### Crystals that contain niobium: volume per atom and bulk modulus

GPAW 26.7.0 calculations at the PBEsol level gave the volume per atom and bulk modulus of 10 crystals that contain niobium shown in the table.

| crystal | volume per atom (Å³) | bulk modulus (GPa) |
|---|---|---|
| NbCo2Rh (P4/mmm) | 12.54 | 267.3 |
| NbCu (CsCl type) | 14.74 | 185.7 |
| NbSi2 (P6_222) | 14.40 | 188.3 |
| TiNbAlW (P4mm) | 16.13 | 171.6 |
| Na2TaNbO6 (P4/mmm) | 12.27 | 198.8 |
| Nb2AsP (Pmm2) | 16.34 | 190.6 |
| TaNbC (P-3m1) | 13.70 | 253.3 |
| NbGa12 (Im-3) | 17.11 | 77.6 |
| NbV3 (P4/mmm) | 14.21 | 187.3 |
| NbRh3 (Cu3Au type) | 14.29 | 280.4 |

The volume per atom and the bulk modulus tend to change in opposite directions: crystals with a larger volume per atom mostly have a lower bulk modulus. One exception is NbRh3. Its volume per atom is larger than that of Na2TaNbO6 (14.29 Å³ against 12.27 Å³), but its bulk modulus, 280.4 GPa, is higher than that of Na2TaNbO6, 198.8 GPa.

The volume per atom of NbV3 is 14.21 Å³ and that of NbRh3 is 14.29 Å³, almost equal. Their bulk moduli differ clearly, 187.3 GPa against 280.4 GPa. The volume per atom is largest for NbGa12 (17.11 Å³) and smallest for Na2TaNbO6 (12.27 Å³).